Below are 8 crystals that contain cadmium. Their density, band gap and mean nearest-neighbour distance were calculated with AM05+U. The program was VASP.

```
crystal       structure  density (g/cm³)  band gap (eV)  mean nearest-neighbour distance (Å)
GaCdCuO3           P3m1              7.4          0.000                               2.0912
Cd5Te3Se2         I-4m2              5.7          0.506                               2.7300
CdSe        zinc blende              5.6          0.559                               2.6467
Zn2CdSe3           P3m1              5.6          1.026                               2.4499
Zn2CdTe3           P3m1              5.8          1.058                               2.6493
Zn2Cd2SeS3         P3m1              4.9          1.436                               2.4070
Zn3CdSe2S2         P3m1              5.0          1.590                               2.3710
Zn2CdS3            P3m1              4.6          1.766                               2.3226
```

- No crystal in the table has a band gap above that of Zn2CdS3, which is 1.766 eV. No crystal has one below that of GaCdCuO3, which is 0.000 eV.
- As a rule, a higher density goes with a smaller band gap in this table.
- Not every pair follows the trend. For Zn2CdTe3, the density is 5.8 g/cm³ and the band gap is 1.058 eV. For CdSe, they are 5.6 g/cm³ and 0.559 eV. So Zn2CdTe3 has the higher density but the larger band gap.
- Look at Zn2CdS3 1.766 eV, Zn2CdSe3 1.026 eV, Zn2CdTe3 1.058 eV. Going down the group, the band gap neither rises nor falls throughout.
- The mean band gap is 1.375 eV for the 5 crystals that contain zinc. It is 0.355 eV for the others.